Below are distance to the site's neighbours, change in volume per atom and maximum gap near the Fermi level of 12 arsenic-doped crystals that contain germanium. All values come from GFN1-xTB calculations run in tblite 0.8.0.

```
crystal   crystal structure                                                              defect  mean distance to neighbours (Å)  change in volume (%)  max. gap near the Fermi level (eV)
Si4GeC5                  Cm                                          As-doped, cell of 30 atoms                             2.27                  4.17                               1.861
SiGe5                 I-4m2                                          As-doped, cell of 30 atoms                             2.55                  0.30                               0.242
Ge3C5                 P-43m                                          As-doped, cell of 64 atoms                             2.02                  0.06                               1.536
Si7Ge                   R3m  As-doped, +1% biaxial strain in the (0001) plane, cell of 32 atoms                             2.47                 −0.06                               0.205
Si3Ge2                  R3m                                          As-doped, cell of 40 atoms                             2.55                 −0.07                               0.211
SiGe4                  R-3m                                          As-doped, cell of 30 atoms                             2.55                 −0.07                               0.236
Si3Ge6Sn                 Cm                                          As-doped, cell of 30 atoms                             2.50                 −0.12                               0.217
Si5Ge3                P-43m                                          As-doped, cell of 64 atoms                             2.48                 −0.32                               0.301
Si3Ge5                 P3m1                                          As-doped, cell of 32 atoms                             2.54                 −0.49                               0.226
Si2Ge                 P-3m1                                          As-doped, cell of 24 atoms                             2.51                 −0.91                               0.487
Si4Ge5Sn               Imm2                                          As-doped, cell of 30 atoms                             2.49                 −0.95                               0.292
SiGe            zinc blende                                          As-doped, cell of 32 atoms                             2.48                 −0.99                               0.366
```

As-doped Si4GeC5 has the largest change in volume per atom (4.17 %), As-doped SiGe the smallest (−0.99 %). The change in volume per atom and the distance to the site's neighbours show no clear relation in this table.